A table of band gaps for crystals that contain tin

We used VASP 6.6.1 with HSE03 to calculate the band gaps of 15 crystals that contain tin, and the table summarizes what came out. We took structures that had already been relaxed with PBEsol. Unlike the other columns, the mean atomic mass comes straight from the chemical formula and was not calculated.

| crystal | band gap (eV) | mean atomic mass (u) |
|---|---|---|
| AlSnBrN2 (I-4m2) | 1.36 | 50.7 |
| SnPb6Te7 (R-3) | 0.75 | 161.1 |
| BeSnPbSe3 (P3m1) | 0.00 | 95.3 |
| Sn3As2 (Pn-3m) | 0.00 | 101.2 |
| CdSn2PbTe3Se (Pmmm) | 0.00 | 127.4 |
| Ba2TiSnO6 (Fm-3m) | 4.22 | 53.7 |
| Mg2SnO4 (spinel) | 3.44 | 33.0 |
| Pd3Sn (Cu3Au type) | 0.00 | 109.5 |
| GeSnO4 (Pnc2) | 2.93 | 42.6 |
| Hf2SnPb3O9 (P4mm) | 3.35 | 82.8 |
| Sn3N4 (P6_3/m) | 1.19 | 58.9 |
| SrSnO3 (Imma) | 3.20 | 50.9 |
| Si2SnO6 (C2) | 4.92 | 30.1 |
| ZnSn5O6 (P-3m1) | 0.00 | 62.9 |
| CdCu2SnO4 (C2/m) | 1.27 | 52.8 |

The 8 crystals that contain oxygen have a mean band gap of 2.92 eV, compared with 0.47 eV for the others. On the whole, crystals with a larger band gap tend to have a lower mean atomic mass, although the trend is not without exceptions. Ba2TiSnO6 and GeSnO4 go against this tendency: with a band gap of 4.22 eV, Ba2TiSnO6 exceeds GeSnO4 (2.93 eV) in this respect, yet its mean atomic mass, 53.7 u, is higher than that of GeSnO4, 42.6 u. Hf2SnPb3O9 and CdCu2SnO4 also go against the tendency: Hf2SnPb3O9 has the larger band gap (3.35 eV against 1.27 eV), yet its mean atomic mass is higher than that of CdCu2SnO4 (82.8 u against 52.8 u).